What follows are calculated work function and surface energy for 8 films with (100) faces. I did the calculations in GPAW 26.7.0 at the r2SCAN level.

| crystal | crystal structure | film | work function (eV) | surface energy (J/m²) |
|---|---|---|---|---|
| CuBiSeO(100) | P4/nmm | 5.8 Å | 4.0 | 0.6 |
| SrAuSi3(100) | I4mm | 8.8 Å | 3.7 | 0.7 |
| CaPd2Ge2(100) | I4/mmm | 6.4 Å | 3.9 | 1.1 |
| LaIrGe3(100) | I4mm | 4.4 Å | 4.3 | 1.1 |
| ZrTiSi3Ge(100) | C2 | 6.5 Å | 4.1 | 1.6 |
| NiCu6(100) | C2/m | 4.1 Å | 4.7 | 1.7 |
| TaWMoSi6(100) | Fmm2 | 4.6 Å | 4.5 | 2.2 |
| IrW(100) | Pmma | 13.3 Å | 5.0 | 2.8 |

As far as I can see, work function and surface energy tend to rise together here. One case that goes against this is CuBiSeO(100) and SrAuSi3(100): CuBiSeO(100) has the larger work function of the two (4.0 eV against 3.7 eV), yet its surface energy of 0.6 J/m² is lower than the 0.7 J/m² of SrAuSi3(100). The spread in surface energy is set by IrW(100), at 2.8 J/m², and CuBiSeO(100), at 0.6 J/m².